We calculated the outward shift of the neighbours and defect formation energy of 11 arsenic vacancies with MACE-MPA-0, using MACE. The results are collected in the table.

| crystal | crystal structure | defect | mean outward shift of neighbours (Å) | defect formation energy (eV) |
|---|---|---|---|---|
| NiAs | NiAs type | As vacancy, cell of 31 atoms | 0.11 | 1.1 |
| ZrAs | rock salt | As vacancy, cell of 31 atoms | 0.05 | 0.5 |
| TaWAs4 | Cm | As vacancy (next to 3 As, 2 Ta and 3 W), cell of 35 atoms | 0.01 | 2.1 |
| Al8As5P3 | Cm | As vacancy (site 1 of 5), cell of 31 atoms | -0.32 | 3.3 |
| Al3As2P | Cc | As vacancy (site 1 of 2), cell of 35 atoms | -0.33 | 3.5 |
| Al5As3P2 | Imm2 | As vacancy (site 2 of 2), cell of 29 atoms | -0.35 | 3.4 |
| AlIn2As2P | Cm | As vacancy (next to 1 Al and 3 In), cell of 35 atoms | -0.40 | 2.3 |
| AlGa7As8 | Cm | As vacancy (site 2 of 6), cell of 31 atoms | -0.41 | 2.7 |
| GaInAsP | R3m | As vacancy, +1.5% biaxial strain in the (0001) plane, cell of 27 atoms | -0.41 | 1.0 |
| Ga4SbAs3 | R3m | As vacancy (site 2 of 3), cell of 31 atoms | -0.42 | 2.6 |
| In4As3P | R3m | As vacancy (site 3 of 3), cell of 31 atoms | -0.45 | 1.8 |

The defect formation energy does not follow the outward shift of the neighbours in any clear way here. No crystal in the table exceeds the outward shift of the neighbours of the As vacancy in NiAs, which is 0.11 Å, and none falls below that of the As vacancy in In4As3P, which is -0.45 Å. The defects are neutral, and their energies are for atoms exchanged with the pure elements.